**Lattice parameter a and formation energy for crystals of space group Fm-3m that contain ruthenium**

The table lists 9 crystals of space group Fm-3m that contain ruthenium with their lattice parameter a and formation energy. All values were calculated with PBEsol in the unnamed code.

```json
[
  {"crystal": "Ba2AlRuO6", "a (Å)": 7.850, "formation energy (eV/atom)": -2.359},
  {"crystal": "Ni7Ru", "a (Å)": 7.022, "formation energy (eV/atom)": 0.082},
  {"crystal": "Ba2RuSnO6", "a (Å)": 8.114, "formation energy (eV/atom)": -2.024},
  {"crystal": "AlRu3", "a (Å)": 6.014, "formation energy (eV/atom)": -0.008},
  {"crystal": "K2ZrRuO6", "a (Å)": 7.967, "formation energy (eV/atom)": -1.994},
  {"crystal": "Ba2LiRuO6", "a (Å)": 7.981, "formation energy (eV/atom)": -2.002},
  {"crystal": "AlRu7", "a (Å)": 7.547, "formation energy (eV/atom)": 0.033},
  {"crystal": "Ba2ScRuO6", "a (Å)": 8.081, "formation energy (eV/atom)": -2.574},
  {"crystal": "Ba2ZrRuO6", "a (Å)": 8.137, "formation energy (eV/atom)": -2.651}
]
```

As a rule, a higher formation energy comes with a smaller lattice parameter a. The trend is clear but not strict. Ba2LiRuO6 and Ba2AlRuO6 form an exception. The formation energy of Ba2LiRuO6 is -2.002 eV/atom, against -2.359 eV/atom for Ba2AlRuO6. The lattice parameter a of Ba2LiRuO6 is 7.981 Å, which is larger than the 7.850 Å of Ba2AlRuO6. The largest lattice parameter a in the table belongs to Ba2ZrRuO6, at 8.137 Å. The smallest belongs to AlRu3, at 6.014 Å.